# Table of density of states near the Fermi level, longitudinal speed of sound and lattice parameter a for crystals of space group P3m1 that contain arsenic

The following data cover 8 crystals of space group P3m1 that contain arsenic. Their density of states near the Fermi level, longitudinal speed of sound and lattice parameter a were calculated with PBEsol, using VASP 6.6.1.

| crystal | DOS within 0.2 eV of the Fermi level (states/eV per atom) | longitudinal speed of sound (km/s) | a (Å) |
|---|---|---|---|
| AlIn2Sb2As | 0.0 | 4.0 | 4.427 |
| MgSiAs2 | 0.3 | 4.4 | 4.020 |
| Ga2SbAsN2 | 0.2 | 4.8 | 3.787 |
| Ga3As2N | 0.1 | 4.9 | 3.746 |
| ZrHfAsC | 0.7 | 5.0 | 3.395 |
| AlGa2As2N | 0.1 | 5.3 | 3.706 |
| InB2AsP2 | 0.2 | 5.7 | 3.493 |
| GaB2As2P | 0.1 | 6.3 | 3.495 |

At 6.3 km/s, the longitudinal speed of sound of GaB2As2P is the highest in the table. The longitudinal speed of sound of AlIn2Sb2As, at 4.0 km/s, is the lowest. On the whole, a higher longitudinal speed of sound goes with a smaller lattice parameter a. Compare GaB2As2P with ZrHfAsC: the longitudinal speed of sound is 6.3 km/s for GaB2As2P and 5.0 km/s for ZrHfAsC, so higher for GaB2As2P, whereas the lattice parameter a of GaB2As2P, 3.495 Å, is larger than that of ZrHfAsC, 3.395 Å.

The calculations do not indicate whether all the crystals can be prepared, and some have so far existed only on paper.